For 16 films with (100) faces, the density of states near the Fermi level and work function were calculated with RPBE in VASP and collected in the table below. Before these calculations, all structures had been relaxed using PBEsol.

| crystal | crystal structure | film | DOS within 0.2 eV of the Fermi level (states/eV per atom) | work function (eV) |
|---|---|---|---|---|
| TiVSi2(100) | Immm | 5.1 Å | 0.74 | 3.961 |
| HfTiN(100) | Cmmm | 10.4 Å | 0.64 | 3.446 |
| Ti2Mo3(100) | – | 13 Å, Ti at the surface | 1.15 | 3.298 |
| NiPdGe2(100) | Pmn2_1 | 7.0 Å | 0.46 | 4.366 |
| TiAl3(100) | I4/mmm | 3.8 Å | 1.08 | 4.170 |
| Mn2RuGe(100) | Ama2 | 6.1 Å | 0.95 | 4.434 |
| TiIrO4(100) | Cmmm | 9.6 Å | 0.63 | 5.679 |
| ZrCuSiAs(100) | P4/nmm | 9.1 Å | 0.40 | 4.362 |
| TiNiSi2(100) | Pmn2_1 | 3.8 Å | 0.58 | 4.384 |
| NiPtMo(100) | Imm2 | 6.7 Å | 1.09 | 4.559 |
| MnP(100) | Pnma | 10.3 Å | 0.70 | 4.689 |
| YNi2B2C(100) | I4/mmm | 7.0 Å | 0.49 | 3.924 |
| Li2Sn5(100) | P4/mbm | 5.1 Å | 0.43 | 3.618 |
| Hf2SiC(100) | Pmn2_1 | 9.6 Å | 0.38 | 3.916 |
| AlCoAg(100) | I4mm | 7.2 Å | 0.99 | 3.898 |
| Nb2C(100) | Pnma | 21.7 Å | 0.48 | 3.117 |

Ti2Mo3(100) showed the highest density of states near the Fermi level in the table (1.15 states/eV per atom), while the lowest density of states near the Fermi level, 0.38 states/eV per atom, was found for Hf2SiC(100). The density of states near the Fermi level of a crystal here gave no useful indication of its work function.